Results for crystals of space group Cm, minimum direct gaps

Below are 8 crystals of space group Cm with their minimum direct gaps. The values were calculated with HSE06@PBE, using GPAW. Before these calculations, the structures were relaxed with PBE+D3(BJ), a different method. The mean atomic masses are taken from the formulas and were not calculated.

| crystal | minimum direct gap (eV) | mean atomic mass (u) |
|---|---|---|
| Bi5SbTe9 | 0.5 | 154.3 |
| Bi2Sb2Te2SeS3 | 0.9 | 109.2 |
| Hf4Se5S3 | 1.2 | 100.4 |
| Hf5Se4S6 | 1.4 | 93.4 |
| GaIn2Se3 | 0.9 | 89.4 |
| Al2SbBr | 0.7 | 63.9 |
| MgSn3O4 | 2.0 | 55.6 |
| AlInS3 | 2.8 | 47.6 |

As a tendency, a larger minimum direct gap goes with a lower mean atomic mass. Not every pair follows the tendency. Hf4Se5S3 has a larger minimum direct gap than Al2SbBr (1.2 eV against 0.7 eV), yet its mean atomic mass of 100.4 u is higher than the 63.9 u of Al2SbBr. The minimum direct gap ranges from 0.5 eV for Bi5SbTe9 to 2.8 eV for AlInS3.